**Minimum direct gap, ionisation energy and electron affinity of films that contain tellurium**

For 11 films that contain tellurium, the minimum direct gap, ionisation energy and electron affinity were calculated with PW91, using GPAW 26.7.0. The results are given in the following table. Structural relaxation had been carried out separately, with PBEsol, prior to these calculations.

| crystal | crystal structure | film | minimum direct gap (eV) | ionisation energy (eV) | electron affinity (eV) |
|---|---|---|---|---|---|
| SnPb2TeSe2(010) | Immm | 13.1 Å | 0.5 | 3.91 | 3.47 |
| PbTe(001) | rock salt | 9.7 Å | 0.8 | 4.39 | 3.55 |
| Sc2GeTe3Se(100) | Imm2 | 8.6 Å | 0.6 | 4.64 | 4.17 |
| BaCaTe2(110) | – | 10 Å, Ca at the surface | 1.8 | 4.65 | 3.08 |
| TaBiTe4(100) | Pmn2_1 | 5.8 Å | 0.5 | 4.66 | 4.32 |
| Be3Te2S(110) | – | 12 Å, S at the surface | 1.9 | 5.13 | 3.54 |
| Be3Te2Se(110) | – | 12 Å, Se at the surface | 2.1 | 5.25 | 3.57 |
| CdTe(110) | zinc blende | 13.8 Å | 1.2 | 5.28 | 4.04 |
| Cs2TeI6(111) | Fm-3m | 20.1 Å | 1.3 | 5.67 | 4.37 |
| Zn2TeSe(11-20) | P3m1 | 4.1 Å | 3.0 | 5.74 | 2.74 |
| GeTe2O6(010) | P2_1/c | 13.8 Å | 2.6 | 6.82 | 4.26 |

Crystals with a higher ionisation energy generally also had a larger minimum direct gap. This did not hold for TaBiTe4(100) and PbTe(001). The ionisation energy of TaBiTe4(100), 4.66 eV, exceeded that of PbTe(001), 4.39 eV, but the minimum direct gap of TaBiTe4(100) was smaller, at 0.5 eV against 0.8 eV.